The following table holds calculated minimum direct gap, ionisation energy and electron affinity for 12 films that contain tellurium. CP2K was used with PBE for all of them. These calculations start from structures relaxed with PBEsol.

| crystal | crystal structure | film | minimum direct gap (eV) | ionisation energy (eV) | electron affinity (eV) |
|---|---|---|---|---|---|
| Zn2Te3O8(001) | C2/c | 11.5 Å | 3.26 | 5.79 | 2.53 |
| BaLiTeF(100) | P4/nmm | 4.5 Å | 2.17 | 4.77 | 2.60 |
| Cd5Te2SeS2(11-20) | R3m | 4.3 Å | 2.12 | 5.45 | 3.33 |
| HgCdTe2(11-20) | P3m1 | 4.6 Å | 2.04 | 5.31 | 3.26 |
| Cd2Hg3Te3Se2(100) | Imm2 | 4.5 Å | 1.61 | 5.09 | 3.48 |
| Sc2TeSe2(100) | I-4m2 | 4.1 Å | 1.27 | 5.60 | 4.34 |
| ScGe2SbTe5(010) | Cm | 11.9 Å | 0.85 | 4.76 | 3.94 |
| CdPb3Te4(11-20) | R-3m | 9.0 Å | 0.85 | 4.35 | 3.59 |
| Ge2TeSe(11-20) | R3m | 8.1 Å | 0.75 | 4.81 | 4.17 |
| LiScTe4(001) | P2_1/c | 7.0 Å | 0.75 | 4.78 | 4.19 |
| SnPbTeSe(11-20) | R3m | 6.6 Å | 0.58 | 4.31 | 3.97 |
| Pb4TeSe2S(110) | P4mm | 15.4 Å | 0.44 | 4.34 | 3.96 |

- The highest ionisation energy in the table belongs to Zn2Te3O8(001), at 5.79 eV. The lowest belongs to SnPbTeSe(11-20), at 4.31 eV.
- The ionisation energy and the minimum direct gap tend to rise together. There may be exceptions.
- Not every pair follows the trend. For Sc2TeSe2(100), the ionisation energy is 5.60 eV and the minimum direct gap is 1.27 eV. For BaLiTeF(100), they are 4.77 eV and 2.17 eV. So Sc2TeSe2(100) has the higher ionisation energy but the smaller minimum direct gap.
- BaLiTeF(100) and LiScTe4(001) have nearly the same ionisation energy: 4.77 eV and 4.78 eV. Their minimum direct gaps differ clearly: 2.17 eV and 0.75 eV.